Table 1 gives calculated values of degrees of spin polarisation near the Fermi level for 12 crystals of space group P-6m2. The calculations used PBEsol and were run in VASP. Mean atomic masses are fixed by the composition. They do not depend on the calculations.

```
crystal    degree of spin polarisation (%)  mean atomic mass (u)
Ti4CrAlN2                              5.7                 37.31
Al2Co3Ru3                             11.4                 66.75
CrWN2                                 12.0                 65.96
CoW6Mo                                15.4                157.24
Co7Ir                                 31.5                 75.59
VPd4Ge                                38.3                 91.54
Co9Mo                                 41.9                 62.63
DyFePt4                               56.2                166.44
DyFePd4                               71.7                107.34
DyFeNi4                               72.6                 75.52
Co2AgAu                               75.5                105.68
ZnFeO2                                96.1                 38.31
```

No systematic trend links the degree of spin polarisation near the Fermi level to the mean atomic mass in this set. The mean degree of spin polarisation near the Fermi level is 74.2 % over the 4 crystals that contain iron. Over all other crystals it is 29.0 %.